Crystals that contain gallium and their calculated minimum direct gaps

Calculations with PBE in CP2K give the minimum direct gaps for the 13 crystals that contain gallium in the table below. We did not relax the structures with the same method: that step had already been done with PBEsol. The mean atomic mass column is read off the formula of each crystal and was not calculated.

```
crystal             minimum direct gap (eV)  mean atomic mass (u)
Al3Ga2InN6 (Cm)                       2.070                    35
GaPO4 (I-4)                           5.078                    27
LiGaO2 (R-3m)                         4.192                    27
Sc5GaN6 (P-3m1)                       1.219                    32
ScGaO3 (C2/m)                         3.505                    33
AlGa3As2P2 (Cm)                       1.106                    56
GaCuTeSe (Cc)                         0.200                    85
ScAlGa2N4 (R3m)                       2.000                    33
La2ScGaO6 (P4/mmm)                    2.776                    49
AlGa3O6 (R3)                          3.490                    33
Ga6AsN5 (P31m)                        1.010                    47
Ga4InN5 (R-3m)                        0.888                    46
MgGaInO4 (R3m)                        2.263                    39
```

The minimum direct gap is largest for GaPO4, at 5.078 eV, and smallest for GaCuTeSe, at 0.200 eV. On the whole, the minimum direct gap is smaller where the mean atomic mass is higher, although this is a tendency and not a strict rule.

La2ScGaO6 and Sc5GaN6 go against this. Although La2ScGaO6 has the higher mean atomic mass of the two (49 u and 32 u), its minimum direct gap of 2.776 eV is larger than the 1.219 eV of Sc5GaN6. The 6 crystals that contain oxygen have a mean minimum direct gap of 3.551 eV, the others one of 1.213 eV.